Calculations with PET-MAD-S 1.6 in UPET 0.3.1 give the shear modulus and volume per atom of the 9 crystals that contain phosphorus listed in the table below.

\begin{tabular}{lrr}
\hline
crystal & shear modulus (GPa) & volume per atom (Å³) \\
\hline
Lu4AsPSe3 (P-6m2) & 20 & 25.670 \\
AlGa3Sb3P (Cm) & 32 & 26.689 \\
AlGaIn2P4 (Cm) & 39 & 22.895 \\
Al4As3P (Cm) & 42 & 22.307 \\
Ga4AsP3 (P-43m) & 47 & 20.847 \\
GaAlP2 (P-4m2) & 48 & 20.393 \\
GaP (wurtzite) & 50 & 20.238 \\
AlGaBP3 (Imm2) & 69 & 17.246 \\
Ta2Nb2PN3 (C2) & 173 & 12.152 \\
\hline
\end{tabular}

Crystals with a larger volume per atom tend to have a lower shear modulus, though the rule is not without exceptions. Compare AlGa3Sb3P with Lu4AsPSe3. The volume per atom is 26.689 Å³ for AlGa3Sb3P and 25.670 Å³ for Lu4AsPSe3, so that of AlGa3Sb3P is larger. Even so, the shear modulus of AlGa3Sb3P, 32 GPa, is higher than that of Lu4AsPSe3, 20 GPa. Of all the crystals in the table, Ta2Nb2PN3 has the highest shear modulus, 173 GPa, and Lu4AsPSe3 the lowest, 20 GPa.